# Table of density of states near the Fermi level and work function for films with (0001) faces

We calculated the density of states near the Fermi level and work function of 6 films with (0001) faces with PBE in Quantum ESPRESSO 7.5. The results are collected in the table below. The crystal structures were relaxed beforehand with a different method, LDA.

```
crystal,crystal structure,film,DOS within 0.2 eV of the Fermi level (states/eV per atom),work function (eV)
Ti3Pb(0001),P6_3/mmc,7.0 Å,1.981,4.17
Ni(0001),–,"8 Å, Ni at the surface",1.899,5.13
NiPd(0001),–,"8 Å, Pd at the surface",1.289,5.13
NiCu(0001),–,"8 Å, Cu at the surface",1.147,4.97
FeNi(0001),–,"8 Å, Fe at the surface",1.089,5.26
Mg3Sn(0001),P6_3/mmc,12.8 Å,0.406,3.58
```

The density of states near the Fermi level does not follow the work function in any clear way for these crystals. Of all crystals in the table, FeNi(0001) has the largest work function and Mg3Sn(0001) the smallest.